### Calculated longitudinal speed of sound, mean nearest-neighbour distance, formation energy and bulk modulus for crystals that contain indium

The table lists the longitudinal speed of sound, mean nearest-neighbour distance, formation energy and bulk modulus of 13 crystals that contain indium, calculated with SevenNet-l3i5 in SevenNet.

```
crystal         structure  longitudinal speed of sound (km/s)  mean nearest-neighbour distance (Å)  formation energy (eV/atom)  bulk modulus (GPa)
In6AsN5              P31m                                 4.8                                2.230                      0.1002                 102
Mn2AlInCd2Cu2        P4mm                                 3.8                                2.719                      0.0540                  81
GaInBiAs             P3m1                                 3.0                                2.707                     -0.0334                  37
NbMnInCo            F-43m                                 4.5                                2.676                     -0.0729                 144
GaInBiP                Cm                                 3.4                                2.551                     -0.0926                  46
GaInSb2              P3m1                                 3.2                                2.747                     -0.1135                  35
Ga2In3Sb3As2           Cm                                 3.5                                2.650                     -0.1682                  42
Al2GaIn5As2P6          Cm                                 4.9                                2.489                     -0.3152                  59
Ga3In3TeSe5            Pm                                 3.3                                2.830                     -0.3756                  40
LiInSeS        I2_12_12_1                                 3.7                                2.510                     -0.9145                  32
Ga2InBiO6             R-3                                 5.4                                2.043                     -1.5345                 148
AlGa2InO6              R3                                 7.1                                1.949                     -2.0227                 187
AlInO3               R-3c                                 6.4                                1.963                     -2.1899                 171
```

On the whole, the longitudinal speed of sound is higher where the bulk modulus is higher. Compare Ga3In3TeSe5 with LiInSeS. The bulk modulus of Ga3In3TeSe5 is higher (40 GPa against 32 GPa), while its longitudinal speed of sound is lower (3.3 km/s against 3.7 km/s). A second exception involves NbMnInCo and Al2GaIn5As2P6. NbMnInCo has the higher bulk modulus (144 GPa against 59 GPa), yet its longitudinal speed of sound of 4.5 km/s is lower than the 4.9 km/s found for Al2GaIn5As2P6. AlGa2InO6 has the highest longitudinal speed of sound in the table, 7.1 km/s, and GaInBiAs the lowest, 3.0 km/s. A mean longitudinal speed of sound of 6.3 km/s is found for the 3 crystals that contain oxygen, and one of 3.8 km/s for the others.